## Table of formation energy and volume per atom, crystals of space group Pmn2_1

For 12 crystals of space group Pmn2_1, the formation energy and volume per atom were calculated with PBEsol in the unnamed code. The values are given below.

```json
[
  {"crystal": "NiAg2GeSe4", "formation energy (eV/atom)": -0.1218, "volume per atom (Å³)": 22.9},
  {"crystal": "Cu2BiSbS4", "formation energy (eV/atom)": -0.3127, "volume per atom (Å³)": 20.6},
  {"crystal": "MgCu2SiS4", "formation energy (eV/atom)": -0.7529, "volume per atom (Å³)": 18.3},
  {"crystal": "TiPtSi2", "formation energy (eV/atom)": -0.6517, "volume per atom (Å³)": 14.2},
  {"crystal": "ZrNiSi2", "formation energy (eV/atom)": -0.7330, "volume per atom (Å³)": 14.0},
  {"crystal": "HfTiN", "formation energy (eV/atom)": -1.3668, "volume per atom (Å³)": 13.6},
  {"crystal": "Mn2PtRuP2", "formation energy (eV/atom)": -0.4762, "volume per atom (Å³)": 13.1},
  {"crystal": "VWC", "formation energy (eV/atom)": -0.3841, "volume per atom (Å³)": 11.4},
  {"crystal": "MnCo2MoP2", "formation energy (eV/atom)": -0.6947, "volume per atom (Å³)": 11.4},
  {"crystal": "TaWO4", "formation energy (eV/atom)": -2.2776, "volume per atom (Å³)": 11.3},
  {"crystal": "ScGaO3", "formation energy (eV/atom)": -2.5430, "volume per atom (Å³)": 11.0},
  {"crystal": "TaVO4", "formation energy (eV/atom)": -2.6314, "volume per atom (Å³)": 10.9}
]
```

Volume per atom: maximum for NiAg2GeSe4 (22.9 Å³), minimum for TaVO4 (10.9 Å³). A tendency is seen for the formation energy to be higher in crystals whose volume per atom is larger. An exception is MgCu2SiS4: its volume per atom is larger than that of VWC (18.3 Å³ against 11.4 Å³), yet its formation energy is lower (-0.7529 eV/atom against -0.3841 eV/atom). Mean volume per atom: 11.1 Å³ for the 3 crystals that contain oxygen, 15.5 Å³ for all others.

Whether each of these crystals can actually be made is not established by such calculations, and some are known only on paper.